Below are elastic constant C44 and Young's modulus for 8 crystals that contain lithium. All numbers come from our own r2SCAN calculations in the unnamed plane-wave code.

```
crystal,structure,C44 (GPa),Young's modulus (GPa)
LiPd2Si,Heusler,77.88,127.4
LiInCo4Se8,F-43m,48.22,95.4
Li2CdSiTe4,I-4,17.26,31.1
LiPd2Ge,Heusler,71.63,84.4
Li5Zr2,R-3m,11.73,33.2
LiPd2Sn,Heusler,59.09,71.8
LiLu,CsCl type,29.59,54.8
Li2GaPt,F-43m,66.12,97.2
```

We see a general tendency for a higher elastic constant C44 to go with a higher Young's modulus. Compare Li2CdSiTe4 with Li5Zr2: the elastic constant C44 of Li2CdSiTe4 is higher (17.26 GPa against 11.73 GPa), and still its Young's modulus is lower, at 31.1 GPa against 33.2 GPa. Averaged over the 3 crystals that contain palladium, the Young's modulus is 94.5 GPa, against 62.3 GPa for the rest.